Surface energy, minimum direct gap and electron affinity for a set of films that contain sulfur

Table contents: surface energy, minimum direct gap and electron affinity of 12 films that contain sulfur, from LDA calculations performed with GPAW.

```
crystal         crystal structure   film  surface energy (J/m²)  minimum direct gap (eV)  electron affinity (eV)
Hg2TeS(11-20)                 R3m  4.3 Å                   0.21                      1.2                     4.1
CdHgTeS(11-20)               P3m1  6.5 Å                   0.28                      1.4                     4.4
Pb3SeS2(11-20)              P-3m1  4.2 Å                   0.34                      1.7                     3.5
ZnCdHgS3(010)                Imm2  4.0 Å                   0.42                      1.6                     4.2
K2PtS2(010)                  Immm  6.9 Å                   0.52                      1.6                     2.8
MgCdS2(11-20)                P3m1  4.0 Å                   0.53                      2.8                     3.8
MgHgS2(11-20)                 R3m  6.1 Å                   0.56                      1.8                     4.3
Sc2SeS2(100)                I-4m2  3.8 Å                   0.66                      1.4                     4.7
BaS(110)                rock salt  4.4 Å                   0.66                      2.4                     1.8
SiS2(110)                   I-42d  9.5 Å                   0.82                      2.3                     4.5
PdPtSe2S2(010)             P2_1/c  5.6 Å                   0.97                      0.4                     5.1
La2S3(010)                   Pnma  8.2 Å                   1.06                      1.6                     3.6
```

No correlation between surface energy and electron affinity can be identified from these values. Among the listed crystals, surface energy is highest for La2S3(010) (1.06 J/m²) and lowest for Hg2TeS(11-20) (0.21 J/m²). For the subset of 4 crystals that contain mercury, the mean surface energy is 0.37 J/m². For the remaining crystals it is 0.70 J/m².